Calculated shear modulus, elastic constant C33 and bulk modulus of crystals that contain indium

For 14 crystals that contain indium, the shear modulus, elastic constant C33 and bulk modulus listed here were obtained from calculations with MACE-MPA-0, carried out in MACE 0.3.16.

\begin{tabular}{lrrrr}
\hline
crystal & structure & shear modulus (GPa) & C33 (GPa) & bulk modulus (GPa) \\
\hline
AlInBiAs & P3m1 & 11 & 76.6 & 39.56 \\
InBiSbAs & R3m & 12 & 53.0 & 43.18 \\
In3Au2 & P-3m1 & 7 & 46.3 & 45.34 \\
InCuSn2 & P-6m2 & 12 & 55.5 & 48.09 \\
Al3Ga4InAs8 & R3m & 30 & 125.6 & 66.64 \\
In6P5N & P31m & 28 & 121.9 & 71.43 \\
Ga3In2P5 & R3m & 35 & 137.3 & 72.44 \\
AlIn5Ni3 & P3m1 & 33 & 116.7 & 73.64 \\
InAg5SbO6 & P312 & 28 & 203.4 & 110.91 \\
GaInNi2Cu2 & P-6m2 & 37 & 253.5 & 133.55 \\
ScIn3O6 & R3 & 65 & 210.2 & 156.20 \\
ScAlIn2N4 & R3m & 103 & 374.2 & 189.78 \\
InFe2Co4Si & R-3m & 80 & 281.1 & 191.24 \\
Sc2AlInN4 & I4/mmm & 130 & 352.2 & 202.66 \\
\hline
\end{tabular}

Taken as a whole, the table shows a higher shear modulus for crystals whose bulk modulus is higher. The tendency does not hold for InAg5SbO6 and Ga3In2P5. With a bulk modulus of 110.91 GPa, InAg5SbO6 lies above Ga3In2P5 at 72.44 GPa, yet the shear modulus of InAg5SbO6 is lower, with 28 GPa against 35 GPa. The bulk modulus ranges from 39.56 GPa for AlInBiAs to 202.66 GPa for Sc2AlInN4. Taking separately the 3 crystals that contain scandium, one obtains a mean bulk modulus of 182.88 GPa. The remaining crystals give 81.46 GPa.